The table below lists the band gap, mean nearest-neighbour distance and density of 16 crystals of space group P-1, which I calculated with HSE06+D3(BJ) in the unnamed plane-wave code.

```json
[
  {"crystal": "Te2H3C4NO", "band gap (eV)": 0.00, "mean nearest-neighbour distance (Å)": 1.36, "density (g/cm³)": 3.664},
  {"crystal": "Te3C4N5", "band gap (eV)": 0.00, "mean nearest-neighbour distance (Å)": 1.53, "density (g/cm³)": 4.426},
  {"crystal": "C4S3N5", "band gap (eV)": 0.00, "mean nearest-neighbour distance (Å)": 1.42, "density (g/cm³)": 2.189},
  {"crystal": "H3Se2C4NO", "band gap (eV)": 1.37, "mean nearest-neighbour distance (Å)": 1.32, "density (g/cm³)": 2.768},
  {"crystal": "PTeH2C8F3", "band gap (eV)": 1.60, "mean nearest-neighbour distance (Å)": 1.36, "density (g/cm³)": 2.610},
  {"crystal": "C8NCl4", "band gap (eV)": 1.85, "mean nearest-neighbour distance (Å)": 1.45, "density (g/cm³)": 1.997},
  {"crystal": "H3C4S2NO", "band gap (eV)": 1.93, "mean nearest-neighbour distance (Å)": 1.29, "density (g/cm³)": 1.777},
  {"crystal": "PH2SeC8F3", "band gap (eV)": 2.01, "mean nearest-neighbour distance (Å)": 1.34, "density (g/cm³)": 2.297},
  {"crystal": "PH2C8SF3", "band gap (eV)": 2.14, "mean nearest-neighbour distance (Å)": 1.33, "density (g/cm³)": 1.936},
  {"crystal": "H6Se4C13", "band gap (eV)": 2.31, "mean nearest-neighbour distance (Å)": 1.31, "density (g/cm³)": 2.581},
  {"crystal": "H10C15O2", "band gap (eV)": 2.53, "mean nearest-neighbour distance (Å)": 1.15, "density (g/cm³)": 1.456},
  {"crystal": "C4S3Cl4", "band gap (eV)": 3.04, "mean nearest-neighbour distance (Å)": 1.65, "density (g/cm³)": 2.072},
  {"crystal": "HgH4C3I2N", "band gap (eV)": 3.25, "mean nearest-neighbour distance (Å)": 1.55, "density (g/cm³)": 4.455},
  {"crystal": "H5C5N3O", "band gap (eV)": 3.77, "mean nearest-neighbour distance (Å)": 1.14, "density (g/cm³)": 1.523},
  {"crystal": "HgH4C3NF2", "band gap (eV)": 3.96, "mean nearest-neighbour distance (Å)": 1.43, "density (g/cm³)": 4.424},
  {"crystal": "HgH4C3NCl2", "band gap (eV)": 4.11, "mean nearest-neighbour distance (Å)": 1.47, "density (g/cm³)": 3.538}
]
```

Of the crystals in the table, 3 contain mercury. Their mean band gap is 3.77 eV, against 1.73 eV for the remaining ones. If there is a connection between band gap and density in these crystals, the table does not show it clearly.